## The distance to the site's neighbours, change in volume per atom and maximum gap near the Fermi level of point defects in crystals that contain oxygen from calculation

We calculated the distance to the site's neighbours, change in volume per atom and maximum gap near the Fermi level of 8 point defects in crystals that contain oxygen with AM05, using SIESTA 5.4.2, and collected the results in the table below.

| crystal | crystal structure | defect | mean distance to neighbours (Å) | change in volume (%) | max. gap near the Fermi level (eV) |
|---|---|---|---|---|---|
| LiAg3O2 | Ibam | Cd-doped, cell of 24 atoms | 2.255 | 4.67 | 0.348 |
| Na3CuO2 | Ibam | Ca-doped, cell of 24 atoms | 2.300 | 3.97 | 1.050 |
| SrTiO3 | Amm2 | 16.7% Nb | 1.973 | 1.54 | 1.959 |
| ZnO | zinc blende | Pd-doped, cell of 32 atoms | 2.146 | 1.43 | 0.397 |
| Ba3Nb2O8 | R-3m | Hf-doped, cell of 26 atoms | 1.933 | 1.00 | 4.360 |
| MgZn2CdO4 | Pmm2 | In-doped, −3% biaxial strain in the (100) plane, cell of 32 atoms | 2.089 | 0.60 | 0.747 |
| SiGeO4 | Cmmm | 25% Ga, −2.25% biaxial strain in the (001) plane | 1.915 | 0.35 | 3.278 |
| HfO2 | P4_2/nmc | Nb-doped, −2% biaxial strain in the (001) plane, cell of 24 atoms | 2.003 | -0.45 | 3.362 |

A larger distance to the site's neighbours was, as a rule, accompanied by a smaller maximum gap near the Fermi level. Against this tendency, the distance to the site's neighbours of Ca-doped Na3CuO2 (2.300 Å) exceeded that of Pd-doped ZnO (2.146 Å), while the maximum gap near the Fermi level of Ca-doped Na3CuO2, at 1.050 eV, was larger than that of Pd-doped ZnO, at 0.397 eV. The calculations placed Hf-doped Ba3Nb2O8 at the top of the range in maximum gap near the Fermi level, with 4.360 eV, and Cd-doped LiAg3O2 at the bottom, with 0.348 eV.